**Degree of spin polarisation near the Fermi level, density and mean nearest-neighbour distance across crystals that contain copper**

We worked through 8 crystals that contain copper in Quantum ESPRESSO, computing the degree of spin polarisation near the Fermi level, density and mean nearest-neighbour distance of each with PBE, and the results went into the table below.

| crystal | structure | degree of spin polarisation (%) | density (g/cm³) | mean nearest-neighbour distance (Å) |
|---|---|---|---|---|
| Ni7Cu | Fm-3m | 76.17 | 8.974 | 2.494 |
| V2CuAuTe4 | P-6m2 | 91.80 | 6.460 | 2.596 |
| ZnCd2CuO4 | Pm | 89.34 | 6.078 | 2.040 |
| FeCuP | P-62m | 1.51 | 6.933 | 2.303 |
| TaCo2Cu | P4/mmm | 18.92 | 11.880 | 2.541 |
| CoCu2 | C2/m | 66.89 | 8.839 | 2.458 |
| CoCu3 | R-3m | 52.61 | 8.905 | 2.529 |
| CrCuF4 | Cmmm | 99.01 | 4.139 | 1.988 |

Looking down the degree of spin polarisation near the Fermi level column, CrCuF4 came out on top with 99.01 %, while FeCuP was at the other end with 1.51 %. On the whole, degree of spin polarisation near the Fermi level and density pulled in opposite directions here. Where the degree of spin polarisation near the Fermi level was higher, the density was mostly lower. Take Ni7Cu and FeCuP. Ni7Cu had a higher degree of spin polarisation near the Fermi level (76.17 % vs. 1.51 %) but a higher density (8.974 g/cm³ vs. 6.933 g/cm³), which went against the trend.